### Calculated mean nearest-neighbour distance, bulk modulus and Young's modulus of crystals that contain germanium

For 12 crystals that contain germanium, the mean nearest-neighbour distance, bulk modulus and Young's modulus were calculated with r2SCAN using the unnamed code, and the values are given below.

```
crystal    structure  mean nearest-neighbour distance (Å)  bulk modulus (GPa)  Young's modulus (GPa)
NiSiGe        P4/mmm                                 2.37                 138                 116.50
Si9Ge2Sn        Fmm2                                 2.38                  79                 115.92
RuGe           P2_13                                 2.45                 186                 231.74
ZrTaGe2       P4/mmm                                 2.66                 138                 171.95
FeCo2Ge      Heusler                                 2.47                 211                 264.43
Ru2Ge3        I4/mmm                                 2.59                 171                 185.94
SiGeSn2O8       Cmm2                                 1.87                 235                 327.89
Nb3GeO8       P4/mmm                                 2.09                 180                 197.43
ZrTiGe2O8       Immm                                 1.92                 232                 309.89
TaGe        P6_3/mmc                                 2.54                 125                  61.68
Hf2SiGeO8       Cmmm                                 1.87                 251                 338.30
Co2SiGe         P2_1                                 2.32                 208                 272.35
```

Where the mean nearest-neighbour distance is larger, the Young's modulus is mostly lower. Against the trend, a larger mean nearest-neighbour distance is found for FeCo2Ge than for NiSiGe (2.47 Å and 2.37 Å), whereas the Young's modulus of FeCo2Ge is higher: 264.43 GPa, compared with 116.50 GPa.

It should be kept in mind that the possibility of making all of these crystals is not shown by such calculations. Some of them exist only on paper.